The table below lists maximum atomic spin moment and maximum gap near the Fermi level for 16 point defects in crystals that contain magnesium. These are calculated values, obtained with LDA using SIESTA. Before these calculations, the structures had been relaxed with a different method, PBE.

```
crystal,crystal structure,defect,max. spin moment of an atom (μB),max. gap near the Fermi level (eV)
Mg2Cd3O5,C2/m,"Mg vacancy, cell of 29 atoms",0.2,0.6
MgZnCdO3,P-3m1,"Mg vacancy, cell of 47 atoms",0.2,0.4
Mg2SnO4,Imma,"Al-doped, cell of 28 atoms",0.2,2.5
MgZnO2,R-3m,"Zn vacancy, cell of 31 atoms",0.3,2.4
Mg2TiO4,spinel,"Mg vacancy, cell of 27 atoms",0.3,4.1
MgZn4O5,Cm,"Zn vacancy (site 4 of 4), cell of 29 atoms",0.3,1.4
MgO,Pm-3n,"Au-doped, cell of 24 atoms",0.3,1.7
MgCdO2,P3m1,"Cd vacancy, cell of 35 atoms",0.4,0.9
CsMgCl3,P6_3/mmc,"Cs interstitial, cell of 31 atoms",0.4,3.9
Mg2SeS,P-4m2,"Mg vacancy, cell of 31 atoms",0.4,2.4
Mg2C2S3O3,C2,"N-doped, cell of 30 atoms",0.4,2.2
MgZn3O4,I222,"N-doped, −1.5% biaxial strain in the (100) plane, cell of 32 atoms",0.5,0.9
Mg2ZnCl6,–,"S-doped, sheet, cell of 27 atoms",0.7,3.8
BaSr2MgGe2O8,P-3m1,"N-doped, cell of 28 atoms",0.7,2.6
Mg2ZnCdS4,I-42m,"Mn-doped, +1.2% biaxial strain in the (001) plane, cell of 32 atoms",4.3,1.5
Mg3MnTe4,P-4m2,"Mn vacancy, cell of 31 atoms",4.4,0.9
```

In this table there is no clear relation between the maximum gap near the Fermi level and the maximum atomic spin moment. Splitting the table helps here: the 4 crystals that contain cadmium average 0.8 eV in maximum gap near the Fermi level, the others 2.4 eV.